# Effective hole mass, formation energy and band gap of crystals of four elements

Values of effective hole mass, formation energy and band gap for 16 crystals of four elements follow. They were calculated with PBE+D3(BJ) in VASP. The mean atomic mass is not calculated but follows from the formula.

```
crystal,structure,hole mass (mₑ),formation energy (eV/atom),mean atomic mass (u),band gap (eV)
MnBi2Te2Se2,R3m,0.135,-0.30,126.6,0.53
CdHg3I2Br6,Pmm2,0.632,-0.70,120.6,1.22
CsPbBr2Cl,P4/mmm,0.158,-1.54,107.1,1.53
Sb4TeSe3S2,Cm,0.223,-0.27,91.6,0.30
Ga8TeSe6S,Cm,0.211,-0.53,74.5,0.68
Al7GaTe4Se4,R3m,0.312,-0.43,67.8,0.59
Al3In3Se4S2,Cm,0.369,-0.60,67.1,1.12
Al3Ga5Se6S2,P3m1,0.371,-0.63,60.5,1.01
Al8Te3Se3S2,P3m1,0.321,-0.53,56.2,0.69
Mg2SnPbO4,I4mm,0.821,-1.75,54.8,1.37
AlGa2InS4,P3m1,0.556,-0.72,51.2,1.05
Sr3Ga2Cl2O5,I4/mmm,1.494,-2.49,46.1,1.74
Ti3Si4SnS16,I-4m2,1.096,-0.78,37.0,0.56
CaLi2ZrO4,P-3m1,1.484,-2.61,26.1,0.36
GaAgH4O4,P2/m,2.529,-1.00,24.6,0.95
LiSiH3O3,Pna2_1,2.937,-1.40,10.8,4.62
```

LiSiH3O3 has the largest effective hole mass (2.937 mₑ), MnBi2Te2Se2 the smallest effective hole mass (0.135 mₑ). In most cases a crystal with a higher mean atomic mass has a smaller effective hole mass. The trend does not hold for CdHg3I2Br6 and Al7GaTe4Se4. CdHg3I2Br6 has the higher mean atomic mass, 120.6 u against 67.8 u, but its effective hole mass is larger, 0.632 mₑ against 0.312 mₑ.